This table collects calculated minimum optical phonon frequency and volume per atom for 18 crystals that contain niobium, obtained with MACE-MPA-0 in MACE. The mean atomic mass is not a result of the calculations but follows from the formula.

```
crystal             min. optical phonon at Γ (cm⁻¹)  mean atomic mass (u)  volume per atom (Å³)
Nb2SiN3 (P-3m1)                                 101                    43                10.122
ZrTa2NbSi8 (Amm2)                                92                    64                15.209
NbAl5Ni2 (I4/mmm)                               137                    43                13.841
ZrNbRu2 (P4/mmm)                                 92                    97                16.896
Zr3Nb3C4 (P3m1)                                 -69                    60                14.628
Ta3Nb3Pb2 (R32)                                  62                   154                19.058
Ta2NbMoC4 (C2/m)                                -39                    75                11.143
Nb6CN2 (P-3m1)                                   39                    66                13.778
TaNbH2O6 (R-3)                                -1338                    37                 9.290
NbMnSi2 (P2_1)                                  129                    51                14.398
NbGeC2 (P3m1)                                    26                    47                13.082
Hf2Ta3Nb2C7 (I4mm)                               70                    84                11.601
NbGaO4 (P-4m2)                                   77                    38                10.684
Na3NbO8 (I-42m)                                 -33                    24                13.512
Ti2NbN3 (C2/m)                                  112                    38                 9.976
NbAlSiGeO8 (I-4m2)                               61                    29                10.521
HfTaNb2C4 (P4/mmm)                              127                    74                11.617
Li4TiNb3 (Im-3m)                                 16                    44                14.868
```

The values of minimum optical phonon frequency span from 137 cm⁻¹ for NbAl5Ni2 down to -1338 cm⁻¹ for TaNbH2O6. No clear trend links the minimum optical phonon frequency to the mean atomic mass here. Any negative entry in the phonon table represents an imaginary frequency. This signals that the structure is not stable in the form considered.